### Volume per atom and formation energy of crystals that contain erbium

I ran PBE calculations in VASP for 13 crystals that contain erbium. The table gives their volume per atom and formation energy. The mean atomic mass is not a result of the calculations. It follows from the formula.

<table>
<tr><th>crystal</th><th>mean atomic mass (u)</th><th>volume per atom (Å³)</th><th>formation energy (eV/atom)</th></tr>
<tr><td>TbErAl8Ni2 (Cmmm)</td><td>55</td><td>17.4</td><td>-0.377</td></tr>
<tr><td>ErCo9Si2 (I4_1/amd)</td><td>63</td><td>12.1</td><td>-0.321</td></tr>
<tr><td>Er2Fe11Ni6 (R-3m)</td><td>68</td><td>13.0</td><td>-0.131</td></tr>
<tr><td>Er3Ni6As2P4 (Immm)</td><td>75</td><td>14.6</td><td>-0.921</td></tr>
<tr><td>ErGa2Ni3 (P-62m)</td><td>80</td><td>14.9</td><td>-0.561</td></tr>
<tr><td>Er2Zn8Cr (P4/mmm)</td><td>83</td><td>18.8</td><td>-0.064</td></tr>
<tr><td>Er4Ga6Ni7 (Im-3m)</td><td>88</td><td>16.1</td><td>-0.569</td></tr>
<tr><td>Er2Mn3As4 (P2_1/c)</td><td>89</td><td>17.9</td><td>-0.620</td></tr>
<tr><td>ErCr6In6 (Cmmm)</td><td>90</td><td>19.6</td><td>0.209</td></tr>
<tr><td>Er4Zr5Co2As4 (P4/mbm)</td><td>103</td><td>20.3</td><td>-0.768</td></tr>
<tr><td>Er2Mg9Mn4Pb8 (Cm)</td><td>106</td><td>24.9</td><td>0.127</td></tr>
<tr><td>ErCrSb3 (Pbcm)</td><td>117</td><td>23.7</td><td>-0.392</td></tr>
<tr><td>Er3Mn4Co5Pb6 (Cmmm)</td><td>126</td><td>20.5</td><td>0.243</td></tr>
</table>

The volume per atom of Er2Mg9Mn4Pb8 is the largest here, 24.9 Å³. The volume per atom of ErCo9Si2 is the smallest, 12.1 Å³. Crystals with a higher mean atomic mass mostly have a larger volume per atom as well. It is a tendency, not a strict rule. Er3Ni6As2P4 and TbErAl8Ni2 go against this. Er3Ni6As2P4 has the higher mean atomic mass, 75 u against 55 u. Yet its volume per atom is smaller, 14.6 Å³ against 17.4 Å³. Another exception is Er3Mn4Co5Pb6 compared with Er2Mg9Mn4Pb8. Er3Mn4Co5Pb6 has the higher mean atomic mass, at 126 u against 106 u. Its volume per atom is nonetheless smaller, at 20.5 Å³ against 24.9 Å³ for Er2Mg9Mn4Pb8. The 5 crystals that contain nickel have a mean volume per atom of 15.2 Å³. The others average 19.7 Å³.